The table below lists the band gap, electron affinity and ionisation energy of 10 films that contain gallium. I calculated all values with rSCAN in GPAW 26.7.0. The geometries were relaxed beforehand, using PBEsol.

| crystal | crystal structure | film | band gap (eV) | electron affinity (eV) | ionisation energy (eV) |
|---|---|---|---|---|---|
| Ga2O3(0001) | R-3c | 6.7 Å | 3.8 | 3.86 | 7.70 |
| AlGaO3(100) | C2/m | 11.7 Å | 3.9 | 3.37 | 7.25 |
| GaInS3(010) | Cc | 13.3 Å | 1.9 | 4.35 | 6.27 |
| AlGa2AsP2(11-20) | P3m1 | 7.8 Å | 1.5 | 4.23 | 5.69 |
| GaP(110) | zinc blende | 15.4 Å | 1.4 | 4.28 | 5.64 |
| GaInTeS(100) | Pmn2_1 | 8.2 Å | 0.6 | 5.00 | 5.64 |
| GaAs(10-10) | wurtzite | 3.5 Å | 2.1 | 3.51 | 5.57 |
| GaCuSe2(110) | I-42d | 5.9 Å | 0.8 | 4.78 | 5.55 |
| AlGa2As3(100) | Imm2 | 10.1 Å | 1.0 | 4.35 | 5.39 |
| GaInCu2O4(10-10) | P-3m1 | 5.4 Å | 0.7 | 4.48 | 5.23 |

If I sort the table by ionisation energy, Ga2O3(0001) comes out on top at 7.70 eV and GaInCu2O4(10-10) at the bottom at 5.23 eV. The band gap and the ionisation energy largely move in step: the larger the one, the higher the other, as a rule. The rule does not hold for AlGa2As3(100) compared with GaInTeS(100). Its band gap is larger (1.0 eV versus 0.6 eV), but its ionisation energy is lower (5.39 eV versus 5.64 eV). Averaging the ionisation energy gives 6.73 eV for the 3 crystals that contain oxygen and 5.68 eV for all the others.